## Calculated defect formation energy, outward shift of the neighbours and maximum shift of a host atom of nitrogen vacancies in crystals that contain oxygen

This table holds calculated defect formation energy, outward shift of the neighbours and maximum shift of a host atom for 10 nitrogen vacancies in crystals that contain oxygen. The calculations were done in VASP at the PBEsol level.

| crystal | crystal structure | defect | defect formation energy (eV) | mean outward shift of neighbours (Å) | max. shift of a host atom (Å) |
|---|---|---|---|---|---|
| Na2LiN3O6 | Imm2 | N vacancy (2-fold site), cell of 23 atoms | 1.5 | -0.5 | 0.8 |
| NaNO3 | R-3c | N vacancy, cell of 39 atoms | 3.0 | -0.4 | 1.1 |
| LiNO3 | R-3c | N vacancy, cell of 39 atoms | 3.0 | -0.4 | 1.2 |
| Ba3Si6N4O9 | P3 | N vacancy (site 1 of 2), cell of 43 atoms | 6.2 | -0.1 | 0.1 |
| Si2N2O | Cmc2_1 | N vacancy, cell of 29 atoms | 5.6 | -0.1 | 0.3 |
| Li14P2N6O3 | P-3 | N vacancy, cell of 24 atoms | 4.3 | 0.0 | 0.2 |
| Al3NO3 | R-3m | N vacancy, cell of 55 atoms | 6.1 | 0.0 | 0.1 |
| Ti2NO | R-3m | N vacancy, cell of 27 atoms | 3.9 | 0.0 | 0.1 |
| ZrHfN2O | Cm | N vacancy (site 4 of 6), cell of 29 atoms | 3.7 | 0.1 | 0.1 |
| Hf2N2O | I4/mmm | N vacancy, cell of 24 atoms | 4.4 | 0.1 | 0.1 |

On the whole, a larger outward shift of the neighbours goes together with a smaller maximum shift of a host atom in this table. The tendency does not hold for the N vacancy in Li14P2N6O3 and the N vacancy in Ba3Si6N4O9. With 0.0 Å against -0.1 Å, the N vacancy in Li14P2N6O3 has the larger outward shift of the neighbours, but with 0.2 Å against 0.1 Å, its maximum shift of a host atom is larger. For the defects, two conventions apply: they are neutral, and atoms are exchanged with the pure elements.